Calculated minimum direct gap and effective electron mass of crystals of space group Cm

This section reports the minimum direct gap and effective electron mass of 10 crystals of space group Cm. The values were calculated with VASP 6.6.1, using LAK. These calculations start from structures relaxed with a different method, PBEsol. Mean atomic masses were derived from the formulas and are not outputs of the calculations. Calculations of this kind do not show whether all of these crystals can be made, and some of them exist only on paper.

| crystal | minimum direct gap (eV) | mean atomic mass (u) | electron mass (mₑ) |
|---|---|---|---|
| NaLi7O4 | 5.3 | 11 | 0.7 |
| Li7AgO4 | 2.9 | 18 | 0.8 |
| GaB4P5 | 1.1 | 27 | 0.3 |
| Sc2AlGaO6 | 4.9 | 28 | 0.6 |
| YAs3O8 | 2.4 | 37 | 1.4 |
| Al3GaIn2N6 | 2.5 | 39 | 0.2 |
| Y2HfSiO7 | 5.3 | 45 | 0.5 |
| ScGaInN3 | 2.1 | 45 | 0.2 |
| Ge2TeS | 0.6 | 76 | 0.1 |
| Rb2Ge2I3Br3 | 0.5 | 94 | 0.1 |

An inverse relation between effective electron mass and mean atomic mass is observed: a larger effective electron mass mostly goes with a lower mean atomic mass. Compare YAs3O8 and NaLi7O4: the effective electron mass is larger for YAs3O8 (1.4 mₑ against 0.7 mₑ), whereas the mean atomic mass of YAs3O8 is higher (37 u against 11 u). This does not follow the tendency.